### Band gap and electron affinity in a set of films with (11-20) faces

GPAW 26.7.0 was used with HSE06@PBE for all entries. The table holds band gap and electron affinity. It covers 13 films with (11-20) faces. The crystal structures were relaxed beforehand with r2SCAN.

| crystal | crystal structure | film | band gap (eV) | electron affinity (eV) |
|---|---|---|---|---|
| Li2HCl(11-20) | R-3m | 15.0 Å | 4.7 | 1.6 |
| BaMgC2O6(11-20) | R-3m | 7.5 Å | 5.7 | 2.1 |
| ZnS(11-20) | wurtzite | 3.8 Å | 4.3 | 2.9 |
| MgSe(11-20) | wurtzite | 6.3 Å | 3.7 | 3.0 |
| SiGe(11-20) | wurtzite | 9.8 Å, H-capped | 1.9 | 3.0 |
| Mg4Se3S(11-20) | P-6m2 | 4.5 Å | 3.5 | 3.0 |
| InP(11-20) | wurtzite | 4.2 Å | 2.7 | 3.3 |
| ZnBeCdSe3(11-20) | P3m1 | 5.9 Å | 2.9 | 3.5 |
| AlIn2Sb3(11-20) | P3m1 | 4.5 Å | 1.7 | 3.5 |
| CdS(11-20) | wurtzite | 4.1 Å | 3.3 | 3.6 |
| AlAs(11-20) | wurtzite | 14.0 Å | 2.1 | 3.6 |
| AlGa2Sb3(11-20) | P3m1 | 8.8 Å | 1.2 | 3.7 |
| MgCdSe2(11-20) | R3m | 10.8 Å | 2.7 | 3.8 |

The electron affinity tends to go against the band gap. Crystals whose band gap is larger mostly have an electron affinity that is smaller. CdS(11-20) and SiGe(11-20) break this trend. CdS(11-20) has the larger band gap of the two, 3.3 eV against 1.9 eV. Yet its electron affinity is larger: 3.6 eV against 3.0 eV. Consider the crystals that contain cadmium. There are 3 of them. On average their electron affinity is 3.6 eV, against 3.0 eV for the others. Among these crystals, MgCdSe2(11-20) has the largest electron affinity. Li2HCl(11-20) has the smallest one.